Here we compare 7 point defects in crystals that contain zinc by their maximum shift of a host atom and gap between filled and empty levels. The values are not measured but calculated, with WC in SIESTA 5.4.2.

```
crystal     crystal structure                                                                         defect  max. shift of a host atom (Å)  gap between filled and empty levels (eV)
MgZnO2                 P4/mmm  Mg-on-Zn antisite, −0.75% biaxial strain in the (001) plane, cell of 32 atoms                          0.027                                     1.978
Zn2SeS                     Cm                                      S vacancy (site 1 of 3), cell of 35 atoms                          0.661                                     1.956
ZnGeCl6                     –                                     Ge-on-Zn antisite, sheet, cell of 32 atoms                          0.189                                     1.357
Mg3Zn2CdO6               P3m1                              Zn-on-Mg antisite (site 2 of 3), cell of 36 atoms                          0.027                                     0.870
Zn5TeC2                 P-62m            C vacancy, −2% biaxial strain in the (0001) plane, cell of 23 atoms                          0.386                                     0.000
MgZn2O3                  C2/m                                     Zn vacancy (site 2 of 2), cell of 23 atoms                          0.129                                     0.000
InGaZnO4                  R3m                                                   Ga vacancy, cell of 27 atoms                          0.427                                     0.000
```

In this table, maximum shift of a host atom and gap between filled and empty levels show no clear relation to each other. If we separate the 3 crystals that contain magnesium from the rest, we find a mean maximum shift of a host atom of 0.061 Å for them and of 0.416 Å for the others.